VASP 6.6.1 calculations at the PBEsol level gave the maximum zone-centre phonon frequency without LO shift and effective electron mass of 10 crystals of space group Imm2 shown in the table.

```
crystal     max. phonon at Γ, no LO shift (cm⁻¹)  electron mass (mₑ)
Zn5TeSe2S2                                 305.6               0.111
Zn2CdSeS2                                  314.1               0.121
Al2InAs3                                   350.8               0.072
AlGa2SbAs2                                 356.4               0.036
Al2GaP2N                                   527.1               0.215
YSc3InN5                                   607.7               0.286
Sc2AlN3                                    638.4               0.909
GaB2P3                                     740.4               0.316
NaLaZr2O6                                  782.8               1.094
BaSrTi2O6                                  792.9               0.618
```

The largest effective electron mass in the table is that of NaLaZr2O6, 1.094 mₑ, and the smallest is that of AlGa2SbAs2, 0.036 mₑ. There is a tendency for the effective electron mass to be larger in crystals whose maximum zone-centre phonon frequency without LO shift is higher. This does not hold for AlGa2SbAs2 and Zn5TeSe2S2: AlGa2SbAs2 has the higher maximum zone-centre phonon frequency without LO shift of the two, 356.4 cm⁻¹ compared with 305.6 cm⁻¹, while its effective electron mass of 0.036 mₑ is smaller than the 0.111 mₑ of Zn5TeSe2S2. Although NaLaZr2O6 and BaSrTi2O6 are close in maximum zone-centre phonon frequency without LO shift, at 782.8 cm⁻¹ and 792.9 cm⁻¹, their effective electron mass values of 1.094 mₑ and 0.618 mₑ are clearly different.